Point defects in crystals that contain nickel: computed distance to the site's neighbours and maximum atomic spin moment

Here are the calculated distance to the site's neighbours and maximum atomic spin moment for 12 point defects in crystals that contain nickel, obtained with PBEsol in VASP 6.6.1.

```
crystal	crystal structure	defect	mean distance to neighbours (Å)	max. spin moment of an atom (μB)
CaNi2	cubic Laves	25% Mn	2.4991	3.3
ScNi5	P6/mmm	6.67% Mn	2.4114	3.0
Mg3MnNi2	Fd-3m	Zn-doped, cell of 24 atoms	2.4544	3.0
FeNi6Pt	Fm-3m	Co-doped, cell of 32 atoms	2.4476	3.0
MnFeCo3Ni3	P-4m2	16.7% Cu	2.4661	2.9
Al3NiPt	P3m1	Mn-doped, cell of 30 atoms	2.6038	1.9
NiO	rock salt	In-doped, cell of 32 atoms	2.1485	1.4
Rb2ZnNiCl6	P-3m1	K-doped, cell of 30 atoms	3.5217	1.4
ScNi3	Cu3Au type	4.17% Co	2.5806	1.1
NiPd	R-3m	12.5% In	2.6572	0.7
Fe2CoNiB4	Pm	12.5% Cu	2.1659	0.5
VNiSi	half-Heusler	25% Fe	2.3161	0.3
```

In this table the maximum atomic spin moment and the distance to the site's neighbours show no clear relation. The distance to the site's neighbours is largest for K-doped Rb2ZnNiCl6 (3.5217 Å) and smallest for In-doped NiO (2.1485 Å).